## Films with (10-11) faces that contain nickel: mean nearest-neighbour distance and surface energy

The table lists mean nearest-neighbour distance and surface energy for 12 films with (10-11) faces that contain nickel. All values were calculated with EAM in LAMMPS.

```
crystal	crystal structure	film	mean nearest-neighbour distance (Å)	surface energy (J/m²)
Co2Ni2Cu(10-11)	R-3m	8.5 Å	2.4538	2.06
Ni3Au2(10-11)	R-3m	7.0 Å	2.5074	1.35
Fe2Ni3(10-11)	R-3m	6.4 Å	2.4204	1.86
FeNi2Pt2(10-11)	R-3m	6.9 Å	2.4736	2.18
Ni(10-11)	hcp	7.5 Å	2.4514	1.76
Ni2Pt(10-11)	P-3m1	8.5 Å	2.4699	2.36
Fe3Ni2(10-11)	R-3m	9.9 Å	2.4120	1.95
Al4Ni(10-11)	R-3m	7.3 Å	2.6370	1.09
NiCu4(10-11)	R-3m	6.5 Å	2.4657	2.35
AlNi(10-11)	P6/mmm	7.6 Å	2.4450	1.63
Al3Ni2(10-11)	R-3m	9.5 Å	2.4361	1.55
FeNi(10-11)	R-3m	6.4 Å	2.4745	1.74
```

Surface energy does not tell us much about mean nearest-neighbour distance here. There is no clear pattern. The surface energy ranges from 1.09 J/m² for Al4Ni(10-11) to 2.36 J/m² for Ni2Pt(10-11). Split the table in two. The 3 crystals that contain aluminium have a mean surface energy of 1.42 J/m². The rest have a mean of 1.96 J/m².